For this screening we calculated the density and minimum direct gap of 16 crystals of four elements using PBE as implemented in SIESTA 5.4.2, and the results are collected in the table.

| crystal | density (g/cm³) | minimum direct gap (eV) |
|---|---|---|
| Na4SiCS6 (C2) | 1.96 | 1.77 |
| Ca2SiCO6 (R32) | 2.66 | 4.00 |
| Na2ScCuF6 (Fm-3m) | 3.01 | 0.38 |
| KNa2AgO2 (I4mm) | 3.24 | 2.08 |
| NaAgBrCl (R3m) | 4.14 | 2.48 |
| SrCa2Zr3O9 (P4/mmm) | 4.53 | 3.58 |
| GaInAsP (I2_12_12_1) | 4.75 | 0.24 |
| Ta2NbVO10 (Amm2) | 4.81 | 2.02 |
| YAl2In2N5 (Cm) | 5.18 | 1.38 |
| YAl2Ga2N5 (Cm) | 5.55 | 1.88 |
| LaMg2TaO6 (C2/m) | 5.56 | 3.19 |
| Sr2ZnMoO6 (I4/m) | 5.59 | 2.33 |
| LaZn2SbO6 (R-3) | 5.72 | 2.58 |
| BaLaScO4 (I4mm) | 5.81 | 3.14 |
| Ba2TaGaO6 (P4/mmm) | 7.49 | 1.74 |
| SrHf2PbO6 (P4mm) | 8.63 | 3.28 |

Among these crystals, Ca2SiCO6 has the largest minimum direct gap, at 4.00 eV, while GaInAsP has the smallest minimum direct gap, at 0.24 eV. In this table, the minimum direct gap and the density show no clear relation to each other.